Calculated band gap, volume per atom and density for crystals that contain boron

Using the unnamed code with HISS, band gap, volume per atom and density were calculated for 14 crystals that contain boron. The table gives the results. The mean atomic mass is not a calculated result. It follows directly from the formula.

```
crystal          mean atomic mass (u)  band gap (eV)  volume per atom (Å³)  density (g/cm³)
AlGaBSb3 (Imm2)                  78.8            0.8                24.737              5.3
Hf3B2 (P4/mbm)                  111.4            0.0                14.630             12.6
Hf5NbB4 (P4/m)                  102.9            0.0                14.265             12.0
Hf3Nb3B4 (Amm2)                  85.7            0.0                13.477             10.6
BAs (wurtzite)                   42.9            2.1                13.393              5.3
B4As3P (Cm)                      37.4            2.0                12.892              4.8
Nb3B2 (P4/mbm)                   60.1            0.0                12.479              8.0
B2AsP (Cm)                       31.9            2.0                12.398              4.3
B2AsP (P-4m2)                    31.9            2.1                12.396              4.3
In3BN4 (P-43m)                   51.4            1.6                12.135              7.0
BP (wurtzite)                    20.9            2.0                11.460              3.0
MoB (I4_1/amd)                   53.4            0.0                10.030              8.8
B2AsN (P-4m2)                    27.6            1.2                 9.297              4.9
Co4BC (Fdd2)                     43.1            0.0                 8.710              8.2
```

A higher mean atomic mass tends to come with a larger volume per atom in this set. MoB and B4As3P go against this: MoB has the higher mean atomic mass (53.4 u against 37.4 u), yet its volume per atom is smaller, 10.030 Å³ against 12.892 Å³.

Here too the tendency breaks down. With 43.1 u, Co4BC has a higher mean atomic mass than B2AsP (Cm) (31.9 u). Its volume per atom of 8.710 Å³ is nonetheless smaller than the 12.398 Å³ found for B2AsP (Cm). Between Co4BC (8.710 Å³) and AlGaBSb3 (24.737 Å³) lies the whole spread of volume per atom in this table.